### Crystals of space group P4/mmm that contain copper and their calculated Young's modulus, c-axis product of resistivity and mean free path, c-axis Drude plasma energy and bulk modulus

I used VASP 6.6.1 with PBEsol to calculate the Young's modulus, c-axis product of resistivity and mean free path, c-axis Drude plasma energy and bulk modulus of 11 crystals of space group P4/mmm that contain copper, and the table lists the results.

```
crystal,Young's modulus (GPa),c-axis product of resistivity and mean free path (×10⁻¹⁶ Ω m²),c-axis Drude plasma energy (eV),bulk modulus (GPa)
CuIr2W,359.89,8.42,6.116,290.73
AlCuPt2,246.10,16.18,4.920,222.34
TiAl2Cu,199.35,9.74,5.103,125.27
ZnNiCu2,190.50,18.57,4.408,168.66
Nb3AlCu2,181.33,37.50,2.401,171.85
CuRh,177.82,5.54,5.850,220.27
Ti2CuW,159.55,9.42,4.643,163.43
Ti3AlCu2,144.45,21.62,3.399,132.64
Ti3Cu2Mo,121.81,13.36,3.647,150.57
Sc3AlCu2,117.52,19.06,3.129,91.00
InCuSn2,19.23,8.01,8.970,62.55
```

As a tendency, the bulk modulus and the Young's modulus rise together: the crystals whose bulk modulus is higher are mostly those whose Young's modulus is higher. CuRh does not fit this tendency: its bulk modulus is higher than that of TiAl2Cu (220.27 GPa against 125.27 GPa), yet its Young's modulus is lower (177.82 GPa against 199.35 GPa). Among these crystals, the Young's modulus reaches its maximum of 359.89 GPa for CuIr2W and its minimum of 19.23 GPa for InCuSn2.